### Computed minimum direct gaps for a set of crystals of space group Pmm2

Using PBE0 as implemented in PySCF 2.15.1, we computed the minimum direct gaps of 10 crystals of space group Pmm2, and the table shows them side by side. The structures themselves come from an earlier relaxation with PBEsol. The mean atomic mass is not a calculated result. It follows directly from the chemical formula. Some of the crystals in this list exist only on paper, and calculations of this kind do not reveal which of them can be made.

| crystal | mean atomic mass (u) | minimum direct gap (eV) |
|---|---|---|
| AlIn3Sb4 | 107 | 1.463 |
| Cd4TeSe3 | 102 | 1.778 |
| SrCaAsI | 82 | 2.414 |
| Zn4TeSe3 | 78 | 2.418 |
| Al4Sb3P | 63 | 1.990 |
| AlInAsP | 62 | 2.526 |
| BaTiSO2 | 50 | 3.225 |
| Si3PbC4 | 42 | 2.617 |
| Si3SnC4 | 31 | 2.795 |
| Si3GeC4 | 26 | 3.167 |

- A larger minimum direct gap generally goes with a lower mean atomic mass here, although individual crystals may not follow it.
- The rule does not hold for every pair. BaTiSO2 has a larger minimum direct gap than Si3SnC4 (3.225 eV against 2.795 eV), yet a higher mean atomic mass (50 u against 31 u).
- Replacing one element, step by step, by the one below it in the same group lowers the minimum direct gap throughout: Si3GeC4 3.167 eV, Si3SnC4 2.795 eV, Si3PbC4 2.617 eV.
- Across the table, minimum direct gaps run from 1.463 eV for AlIn3Sb4 to 3.225 eV for BaTiSO2.
- A mean minimum direct gap of 1.993 eV for the 3 crystals that contain aluminium stands against 2.631 eV for all the others.